**Worked example: minimum direct gaps of crystals that contain oxygen**

Here are 11 crystals that contain oxygen together with their minimum direct gaps. These values are calculated, not measured: the method is r2SCANh, and the program is VASP 6.6.1. The atomic positions and cell shapes were taken from a relaxation with PBEsol. The mean atomic mass is not a result of the calculations. It follows directly from the chemical formula.

```json
[
  {"crystal": "TiO2", "structure": "P3_121", "mean atomic mass (u)": 26.62, "minimum direct gap (eV)": 4.82},
  {"crystal": "GeO2", "structure": "Fd-3m", "mean atomic mass (u)": 34.88, "minimum direct gap (eV)": 4.20},
  {"crystal": "HfO2", "structure": "P3_221", "mean atomic mass (u)": 70.16, "minimum direct gap (eV)": 5.86},
  {"crystal": "TiO2", "structure": "Pbcn", "mean atomic mass (u)": 26.62, "minimum direct gap (eV)": 3.96},
  {"crystal": "BaSrTi2O6", "structure": "I4mm", "mean atomic mass (u)": 41.67, "minimum direct gap (eV)": 3.08},
  {"crystal": "BaTiO3", "structure": "R3m", "mean atomic mass (u)": 46.64, "minimum direct gap (eV)": 3.86},
  {"crystal": "PbTiO3", "structure": "P4mm", "mean atomic mass (u)": 60.61, "minimum direct gap (eV)": 3.37},
  {"crystal": "GaInCu2O4", "structure": "P2/m", "mean atomic mass (u)": 46.95, "minimum direct gap (eV)": 1.78},
  {"crystal": "SiO2", "structure": "P4_12_12", "mean atomic mass (u)": 20.03, "minimum direct gap (eV)": 7.15},
  {"crystal": "LiCoO2", "structure": "R-3m", "mean atomic mass (u)": 24.47, "minimum direct gap (eV)": 3.44},
  {"crystal": "ScTaO4", "structure": "P2/c", "mean atomic mass (u)": 48.32, "minimum direct gap (eV)": 5.53}
]
```

Of all the crystals listed, SiO2 has the largest minimum direct gap, 7.15 eV, while GaInCu2O4 has the smallest, 1.78 eV. Plotting minimum direct gap against mean atomic mass for this table would show a scatter without a clear trend.